# Minimum direct gap and estimated Vickers hardness calculated for crystals of two elements

The table below gives the minimum direct gap and estimated Vickers hardness for 6 crystals of two elements. All values were obtained from HSE06 calculations carried out in VASP 6.6.1.

| crystal | minimum direct gap (eV) | estimated Vickers hardness (GPa) |
|---|---|---|
| AlN (wurtzite) | 5.637 | 20.0 |
| SiC (P6_3mc) | 4.413 | 30.6 |
| SiSn (P6_3mc) | 1.034 | 6.6 |
| SiGe (P6_3mc) | 1.468 | 9.7 |
| GaN (wurtzite) | 3.247 | 17.7 |
| InP (wurtzite) | 1.474 | 5.4 |

With an estimated Vickers hardness of 30.6 GPa, SiC stands at the upper end of the range, while InP, at 5.4 GPa, marks the lower end. For the majority of entries, a crystal whose estimated Vickers hardness is higher than that of another also has a larger minimum direct gap. This trend is not without exceptions. SiC has a higher estimated Vickers hardness than AlN (30.6 GPa against 20.0 GPa), yet its minimum direct gap is smaller (4.413 eV against 5.637 eV).